This table lists 20 films with (11-20) faces that contain sulfur together with their band gap and electron affinity, each computed with PBEsol as implemented in VASP.

```
crystal             crystal structure                    film  band gap (eV)  electron affinity (eV)
Zn2TeS(11-20)                    P3m1                   4.0 Å           2.94                   2.942
ZnS(11-20)                     P6_3mc                   3.8 Å           3.04                   3.150
Mg2TeS(11-20)                    P3m1                   4.3 Å           2.60                   3.179
Zn3Cd2Te2S3(11-20)                R3m                   4.1 Å           2.51                   3.297
PbS(11-20)                     P6_3mc                   4.1 Å           1.54                   3.333
NaInS2(11-20)                    R-3m                   7.6 Å           2.28                   3.415
Mg3TeSeS(11-20)                  P3m1                  10.6 Å           2.12                   3.451
Sn2PbS3(11-20)                  P-3m1                   8.2 Å           0.86                   3.581
MgPbSeS(11-20)                  P-6m2                   7.9 Å           1.62                   3.622
LiAlS2(11-20)                    P3m1                   9.4 Å           2.26                   3.738
MgCdS2(11-20)                     R3m                   8.1 Å           2.39                   3.909
MgCdSeS(11-20)                      –  8 Å, Se at the surface           2.05                   3.949
ZnCdSeS(11-20)                    R3m                   6.1 Å           1.82                   3.965
Zn2Cd2TeS3(11-20)                P3m1                  10.1 Å           1.17                   3.981
ScCuS2(11-20)                    P3m1                   5.6 Å           0.91                   4.043
Mg3HgSe2S2(11-20)                P3m1                   8.3 Å           2.00                   4.051
CdPbS2(11-20)                    R-3m                   6.0 Å           0.46                   4.192
Mg3ZnS4(11-20)                   R-3m                   5.5 Å           0.36                   4.244
YNbSN2(11-20)                   P-6m2                   5.5 Å           1.09                   4.315
Hg5Si2Ge3S5(11-20)                  –  9 Å, Si at the surface           0.52                   4.666
```

The band gap is largest for ZnS(11-20), at 3.04 eV, and smallest for Mg3ZnS4(11-20), at 0.36 eV. The electron affinity and the band gap broadly move in opposite directions: where the former is larger, the latter is usually smaller. Mg3HgSe2S2(11-20) and Sn2PbS3(11-20) run counter to this tendency. The electron affinity of Mg3HgSe2S2(11-20) (4.051 eV) exceeds that of Sn2PbS3(11-20) (3.581 eV), whereas the band gap of Mg3HgSe2S2(11-20) (2.00 eV) is larger than that of Sn2PbS3(11-20) (0.86 eV). The electron affinity of ScCuS2(11-20) (4.043 eV) is very close to that of Mg3HgSe2S2(11-20) (4.051 eV), whereas their band gaps are distinctly different, at 0.91 eV and 2.00 eV respectively.